## Minimum direct gaps for a set of crystals that contain indium

Below are minimum direct gaps of 10 crystals that contain indium. They come from HSE06@PBE calculations run in GPAW 26.7.0. Before these calculations, the structures had been relaxed with r2SCAN+D3(BJ). Unlike the other columns, the mean atomic mass follows from the formula and was not calculated.

| crystal | structure | mean atomic mass (u) | minimum direct gap (eV) |
|---|---|---|---|
| GaInTe2 | P3m1 | 110 | 0.8 |
| In4TeSe2S | Cm | 97 | 1.0 |
| In3Se2S | Cm | 89 | 1.2 |
| In8Se5S3 | P3m1 | 88 | 1.2 |
| In2TeSe | C2/m | 109 | 1.2 |
| InTe | C2/m | 121 | 1.2 |
| Ga2In2Se3S | P3m1 | 80 | 1.3 |
| Ga6In2Se5S3 | P3m1 | 71 | 1.4 |
| Ga3In3Se4S2 | Cm | 78 | 1.4 |
| Ga5InSe6 | Cm | 78 | 1.5 |

The minimum direct gap ranges from 0.8 eV for GaInTe2 to 1.5 eV for Ga5InSe6. Sorting by the minimum direct gap roughly sorts the crystals by the mean atomic mass in reverse. InTe and In4TeSe2S go against the tendency. The minimum direct gap is larger for InTe, at 1.2 eV against 1.0 eV. Its mean atomic mass is still higher, at 121 u against 97 u.